Calculated band gap, effective hole mass and effective electron mass of crystals of two elements

This table holds the band gap, effective hole mass and effective electron mass for 8 crystals of two elements. None of it is measured: the numbers were computed with LDA, using Elk. We did not relax the structures again here. They come from an earlier relaxation with r2SCAN. We list the mean atomic mass for reference only, since it comes from the formula and not from the calculations.

<table>
<tr><th>crystal</th><th>structure</th><th>mean atomic mass (u)</th><th>band gap (eV)</th><th>hole mass (mₑ)</th><th>electron mass (mₑ)</th></tr>
<tr><td>CdTe</td><td>zinc blende</td><td>120</td><td>0.40</td><td>0.096</td><td>0.036</td></tr>
<tr><td>CdS</td><td>zinc blende</td><td>72</td><td>0.81</td><td>0.235</td><td>0.094</td></tr>
<tr><td>AgCl</td><td>rock salt</td><td>72</td><td>0.61</td><td>0.666</td><td>0.248</td></tr>
<tr><td>SiC</td><td>wurtzite</td><td>20</td><td>2.16</td><td>0.742</td><td>0.355</td></tr>
<tr><td>TiC</td><td>zinc blende</td><td>30</td><td>0.36</td><td>0.863</td><td>0.550</td></tr>
<tr><td>NaBr</td><td>rock salt</td><td>51</td><td>3.84</td><td>0.926</td><td>0.300</td></tr>
<tr><td>CsF</td><td>rock salt</td><td>76</td><td>5.09</td><td>1.893</td><td>0.400</td></tr>
<tr><td>CdF2</td><td>fluorite</td><td>50</td><td>2.79</td><td>2.731</td><td>0.365</td></tr>
</table>

The effective electron mass and the effective hole mass mostly rise together here, with a few crystals out of step. Take TiC (effective electron mass 0.550 mₑ, effective hole mass 0.863 mₑ) and CdF2 (effective electron mass 0.365 mₑ, effective hole mass 2.731 mₑ). The first has the larger effective electron mass, but its effective hole mass is smaller, which goes against the trend. The 3 crystals that contain cadmium have a mean effective electron mass of 0.165 mₑ. The others average 0.371 mₑ. No crystal in the table has an effective electron mass above that of TiC (0.550 mₑ) or below that of CdTe (0.036 mₑ).